### Calculated minimum optical phonon frequency, maximum zone-centre phonon frequency without LO shift and mean nearest-neighbour distance across crystals that contain silicon

The values of minimum optical phonon frequency, maximum zone-centre phonon frequency without LO shift and mean nearest-neighbour distance in the table come from GFN1-xTB calculations in tblite on 17 crystals that contain silicon.

| crystal | structure | min. optical phonon at Γ (cm⁻¹) | max. phonon at Γ, no LO shift (cm⁻¹) | mean nearest-neighbour distance (Å) |
|---|---|---|---|---|
| Si2Ge | I-4m2 | 82.07 | 432.62 | 2.445 |
| ZnW6SiSe6 | P-6 | -248.46 | 256.45 | 2.647 |
| Si7Ge5 | P3m1 | 40.39 | 425.04 | 2.451 |
| Si5Ge2SnC4 | Pmm2 | 69.85 | 703.08 | 2.078 |
| Si3GeSn | R3m | 31.84 | 505.99 | 2.450 |
| SiGe7 | Pmm2 | 60.26 | 309.94 | 2.491 |
| NbSi4Ge6Sn | C222 | -64.26 | 350.53 | 2.450 |
| TaSi5C6 | Pm | 101.70 | 788.14 | 1.932 |
| SiGe5 | P-62m | 52.65 | 370.64 | 2.477 |
| Si4SnC5 | I-4m2 | 119.63 | 791.09 | 1.937 |
| Si3C5 | P-43m | 356.17 | 826.60 | 1.745 |
| Si5PbN8 | Pm | 70.35 | 967.84 | 1.781 |
| Si4GeSn3 | Cm | -35.42 | 425.48 | 2.489 |
| Si4GeC5 | P3m1 | 117.42 | 768.02 | 1.942 |
| SiGe11 | Cm | 48.23 | 306.55 | 2.498 |
| SiGe9 | Imm2 | 55.53 | 308.16 | 2.495 |
| Si5Ge5Sn2 | Pm | -35.48 | 412.38 | 2.458 |

The table places ZnW6SiSe6 at the top in mean nearest-neighbour distance, with 2.647 Å, and Si3C5 at the bottom, with 1.745 Å. Where the mean nearest-neighbour distance is larger, the maximum zone-centre phonon frequency without LO shift is usually lower. Si4GeSn3 and NbSi4Ge6Sn run against this tendency: Si4GeSn3 has the larger mean nearest-neighbour distance of the two (2.489 Å against 2.450 Å), yet its maximum zone-centre phonon frequency without LO shift, 425.48 cm⁻¹, is higher than that of NbSi4Ge6Sn, 350.53 cm⁻¹. The phonon table uses negative numbers for imaginary frequencies. Each of these signals that the structure, as given, is not stable in this form.